Volume per atom and density for a set of crystals of two elements

The table lists the volume per atom and density of 8 crystals of two elements, calculated with MACE-MPA-0 in MACE.

| crystal | structure | volume per atom (Å³) | density (g/cm³) |
|---|---|---|---|
| AlCo | P6/mmm | 13.818 | 5.162 |
| MnAl6 | Cmcm | 14.995 | 3.430 |
| GeO2 | Pccn | 16.551 | 3.499 |
| MnSi | P6_3/mmc | 16.741 | 4.117 |
| Ga2Se3 | C2/m | 23.817 | 5.248 |
| AsTe | NiAs type | 25.864 | 6.501 |
| Ge13Pb3 | P3m1 | 26.520 | 6.128 |
| ThSb2 | P4/nmm | 29.750 | 8.848 |

ThSb2 has the largest volume per atom (29.750 Å³) and AlCo the smallest (13.818 Å³). Crystals with a higher density mostly also have a larger volume per atom. AlCo has a higher density than GeO2 (5.162 g/cm³ against 3.499 g/cm³), but its volume per atom is smaller (13.818 Å³ against 16.551 Å³). The density equals the mean atomic mass divided by the volume per atom. With the mass in u and the volume in Å³, the quotient is multiplied by 1.6605 to obtain g/cm³. Although AlCo and Ga2Se3 are close in density, at 5.162 g/cm³ and 5.248 g/cm³, their volume per atom values of 13.818 Å³ and 23.817 Å³ are clearly different.